Here are the density, formation energy and mean nearest-neighbour distance for 14 crystals of space group Cm. All values were calculated with PBE, using CP2K 2026.2. Measured volumes are usually slightly smaller than those from PBE, so the calculated densities tend to be slightly low.

```
crystal        density (g/cm³)  formation energy (eV/atom)  mean nearest-neighbour distance (Å)
Si3GeSn4                   4.6                      0.1506                                2.532
Ga2B3Sb2N3                 5.5                      0.0624                                1.764
Al5CoAg                    4.7                     -0.1016                                2.564
AlIn2Sb2As                 4.9                     -0.1628                                2.670
Ge2BiSbTe2Se3              5.9                     -0.1712                                2.699
AlGa3InSb4As               5.0                     -0.1828                                2.645
ZnHg3S4                    6.5                     -0.3180                                2.483
Zn2Hg3Se2S3                6.4                     -0.4194                                2.460
YGa4InN6                   5.8                     -0.5540                                2.019
NbAsP                      6.3                     -0.6150                                2.548
Ti4Nb4C5                   6.2                     -0.7124                                2.138
Zr2Hf4CS5                  8.8                     -1.3594                                2.449
ZrHfN2                    10.4                     -1.8475                                2.252
ScBiO3                     6.9                     -2.2262                                2.140
```

- The density ranges from 4.6 g/cm³ for Si3GeSn4 to 10.4 g/cm³ for ZrHfN2.
- There is a general tendency for the formation energy to fall as the density rises, though not in every case.
- ZnHg3S4 and Ti4Nb4C5 go against this. The density of ZnHg3S4 is higher (6.5 g/cm³ against 6.2 g/cm³), but its formation energy is higher than that of Ti4Nb4C5 (-0.3180 eV/atom against -0.7124 eV/atom).
- The 3 crystals that contain aluminium have a mean density of 4.9 g/cm³, the others one of 6.7 g/cm³.